This data set contains 8 crystals of space group P-4m2 that contain chlorine. For each, the unnamed code with PBE provides the calculated effective electron mass and lattice parameter c.

<table>
<tr><th>crystal</th><th>electron mass (mₑ)</th><th>c (Å)</th></tr>
<tr><td>Tl2Cd2I3Cl3</td><td>0.401</td><td>15.23</td></tr>
<tr><td>Rb2Cd2I3Cl3</td><td>0.169</td><td>11.46</td></tr>
<tr><td>Cs2Sr2I3Cl3</td><td>0.382</td><td>12.30</td></tr>
<tr><td>Cs2Sn2I3Cl3</td><td>0.241</td><td>11.98</td></tr>
<tr><td>Cs2Pb2I3Cl3</td><td>0.506</td><td>12.25</td></tr>
<tr><td>Cs2Ge2I3Cl3</td><td>0.180</td><td>11.38</td></tr>
<tr><td>Cs2Cd2I3Cl3</td><td>0.152</td><td>11.45</td></tr>
<tr><td>K2Cd2I3Cl3</td><td>0.306</td><td>15.30</td></tr>
</table>

As a rule, though not without exceptions, the effective electron mass is larger where the lattice parameter c is larger. The tendency does not hold for K2Cd2I3Cl3 and Cs2Pb2I3Cl3. Although K2Cd2I3Cl3 has a larger lattice parameter c (15.30 Å, against 12.25 Å for Cs2Pb2I3Cl3), its effective electron mass of 0.306 mₑ is smaller than the 0.506 mₑ of Cs2Pb2I3Cl3. The series Cs2Ge2I3Cl3 11.38 Å, Cs2Sn2I3Cl3 11.98 Å, Cs2Pb2I3Cl3 12.25 Å replaces one element by the next one down its group, and the lattice parameter c grows at every step. The 5 crystals that contain caesium have a mean lattice parameter c of 11.87 Å. The others average 14.00 Å. At 15.30 Å, the lattice parameter c of K2Cd2I3Cl3 is the largest in the table. Cs2Ge2I3Cl3 sits at the other end with 11.38 Å.